**Point defects in crystals that contain gallium: change in volume per atom and distance to the site's neighbours**

The table holds calculated change in volume per atom and distance to the site's neighbours. It covers 6 point defects in crystals that contain gallium. The method is AM05, and the program is SIESTA 5.4.2.

<table>
<tr><th>crystal</th><th>crystal structure</th><th>defect</th><th>change in volume (%)</th><th>mean distance to neighbours (Å)</th></tr>
<tr><td>GaInSb2</td><td>Cm</td><td>16.7% Te</td><td>3.32</td><td>2.86</td></tr>
<tr><td>GaSb</td><td>wurtzite</td><td>5.56% Te</td><td>1.11</td><td>2.77</td></tr>
<tr><td>Ga5Pd</td><td>I4/mcm</td><td>Ni-doped, cell of 24 atoms</td><td>-2.12</td><td>2.57</td></tr>
<tr><td>Ga2AsP</td><td>R3m</td><td>25% Si</td><td>0.97</td><td>2.44</td></tr>
<tr><td>AgGaS2</td><td>I-42d</td><td>25% Zn</td><td>0.78</td><td>2.35</td></tr>
<tr><td>Al3Ga2P5</td><td>R3m</td><td>16.7% Si</td><td>-0.82</td><td>2.29</td></tr>
</table>

The distance to the site's neighbours ranges from 2.29 Å for Al3Ga2P5 with 16.7% Si to 2.86 Å for GaInSb2 with 16.7% Te. Crystals with a larger distance to the site's neighbours mostly have a larger change in volume per atom as well. Ni-doped Ga5Pd and AgGaS2 with 25% Zn are one exception to this. The distance to the site's neighbours of Ni-doped Ga5Pd is larger (2.57 Å against 2.35 Å). Its change in volume per atom is smaller (-2.12 % against 0.78 %).